Shear modulus and formation energy across a set of crystals of space group Cm that contain nitrogen

The table lists the shear modulus and formation energy of 10 crystals of space group Cm that contain nitrogen, all calculated with MACE-MPA-0 in MACE 0.3.16.

| crystal | shear modulus (GPa) | formation energy (eV/atom) |
|---|---|---|
| GaIn4Sb4N | 19 | -0.01 |
| AlGaIn4N6 | 64 | -0.30 |
| AlGa2SbN2 | 20 | -0.33 |
| Ta3Nb4VC6N2 | 84 | -0.39 |
| ScGa3In2N6 | 60 | -0.48 |
| AlGaB2N4 | 131 | -0.76 |
| Ta5WN3 | 110 | -0.79 |
| YSc2In2N5 | 106 | -1.00 |
| TaNb3VN5 | 149 | -1.01 |
| Sc4AlInN6 | 135 | -1.41 |

Crystals with a higher shear modulus mostly have a lower formation energy. The tendency does not hold for AlGaB2N4 and YSc2In2N5. Of the two, AlGaB2N4 has the higher shear modulus (131 GPa against 106 GPa), while its formation energy is higher: -0.76 eV/atom against -1.00 eV/atom. Among these crystals, TaNb3VN5 has the highest shear modulus, at 149 GPa, while GaIn4Sb4N has the lowest, at 19 GPa.